# Calculated density and volume per atom of crystals of space group Amm2

The table collects the calculated density and volume per atom of 8 crystals of space group Amm2, obtained with r2SCAN as implemented in VASP. The mean atomic mass listed in the table is obtained from the formula alone, not from the calculations.

| crystal | density (g/cm³) | volume per atom (Å³) | mean atomic mass (u) |
|---|---|---|---|
| ZrTi2WSi8 | 5.59 | 14.7 | 49.6 |
| TaW2C3 | 14.98 | 10.8 | 97.4 |
| La2In3Pt3 | 10.73 | 23.4 | 150.9 |
| PdPt3Si2 | 14.26 | 14.5 | 124.6 |
| AlB3Sb4 | 5.39 | 21.0 | 68.3 |
| TaW3N4 | 15.86 | 10.3 | 98.6 |
| V5MnGa2Co8 | 8.07 | 11.8 | 57.5 |
| BaTiSe3 | 5.28 | 26.6 | 84.4 |

Across the table, a higher density mostly coincides with a smaller volume per atom. One deviation is seen for La2In3Pt3 compared with ZrTi2WSi8: the density is higher for La2In3Pt3 (10.73 g/cm³) than for ZrTi2WSi8 (5.59 g/cm³), whereas the volume per atom of La2In3Pt3 (23.4 Å³) is larger than that of ZrTi2WSi8 (14.7 Å³). Despite more room per atom, La2In3Pt3 is the denser of the two. The reason is the mean atomic mass, which is 150.9 u for La2In3Pt3 and only 49.6 u for ZrTi2WSi8. The density is highest for TaW3N4 (15.86 g/cm³) and lowest for BaTiSe3 (5.28 g/cm³).